Calculated maximum atomic spin moment and band gap for crystals that contain chlorine

The table lists the maximum atomic spin moment and band gap of 6 crystals that contain chlorine, calculated with PBE+D2 in Quantum ESPRESSO. The geometries used here were relaxed with rev-vdW-DF2 in an earlier step. Unlike the other columns, the mean atomic mass follows directly from the formula.

| crystal | max. spin moment of an atom (μB) | mean atomic mass (u) | band gap (eV) |
|---|---|---|---|
| CuCl2 (C2/m) | 0.471 | 44.82 | 0.000 |
| NiCl2 (R-3m) | 1.469 | 43.20 | 0.932 |
| CoCl2 (C2/m) | 2.427 | 43.28 | 0.000 |
| CrCl3 (R-3) | 2.660 | 39.59 | 1.629 |
| FeCl2 (C2/m) | 3.433 | 42.25 | 0.000 |
| MnCl2 (R-3m) | 4.336 | 41.95 | 1.891 |

With almost equal mean atomic masses of 43.20 u and 43.28 u, the crystals NiCl2 and CoCl2 still differ in band gap, at 0.932 eV and 0.000 eV. Crystals with a higher mean atomic mass mostly have a smaller band gap. NiCl2 and FeCl2 run against this tendency: NiCl2 has the higher mean atomic mass (43.20 u against 42.25 u), yet its band gap is larger, 0.932 eV against 0.000 eV.